The following table contains calculated values: the maximum atomic spin moment and density of states near the Fermi level of 14 point defects in crystals that contain sulfur, obtained with PBEsol in GPAW.

| crystal | crystal structure | defect | max. spin moment of an atom (μB) | DOS within 0.4 eV of the Fermi level (states/eV per atom) |
|---|---|---|---|---|
| Co3Si2SeS | R3m | Co-on-Si antisite (8-fold site), cell of 28 atoms | 1.3 | 0.612 |
| K2TiCuS4 | P-6m2 | F-doped, cell of 32 atoms | 0.0 | 0.403 |
| CrCS | Pmn2_1 | Cr vacancy, cell of 23 atoms | 0.4 | 0.557 |
| MnS2 | Fd-3m | 12.5% Cr | 2.7 | 0.451 |
| FeCo3S8 | R-3 | Se-doped, cell of 24 atoms | 0.6 | 0.544 |
| Nb4MnC2S4 | P2/m | 12.5% Br | 3.5 | 0.406 |
| Cr4FeCuS8 | F-43m | 12.5% P | 2.7 | 0.538 |
| VS2 | – | S-on-V antisite, sheet, cell of 36 atoms | 0.5 | 0.524 |
| MnS | rock salt | 25% Cr | 3.7 | 0.651 |
| CoS2 | Pa-3 | P-doped, cell of 24 atoms | 0.7 | 0.573 |
| Co3Sn2S2 | R-3m | Al-doped, cell of 28 atoms | 0.3 | 0.506 |
| CrCoS2Br2 | – | Co vacancy, sheet, cell of 35 atoms | 2.6 | 0.392 |
| VCuSeS | Pmm2 | 12.5% Cd | 1.8 | 0.432 |
| NiS2 | Pa-3 | S vacancy, cell of 23 atoms | 0.5 | 0.695 |

The largest maximum atomic spin moment is found for MnS with 25% Cr and the smallest for F-doped K2TiCuS4. Knowing the density of states near the Fermi level of a crystal in this table does not allow a reliable estimate of its maximum atomic spin moment. The 3 crystals that contain manganese have a mean maximum atomic spin moment of 3.3 μB, while the others have one of 1.0 μB. Se-doped FeCo3S8 (density of states near the Fermi level 0.544 states/eV per atom, maximum atomic spin moment 0.6 μB) and Cr4FeCuS8 with 12.5% P (density of states near the Fermi level 0.538 states/eV per atom, maximum atomic spin moment 2.7 μB) agree closely in the first property and differ clearly in the second.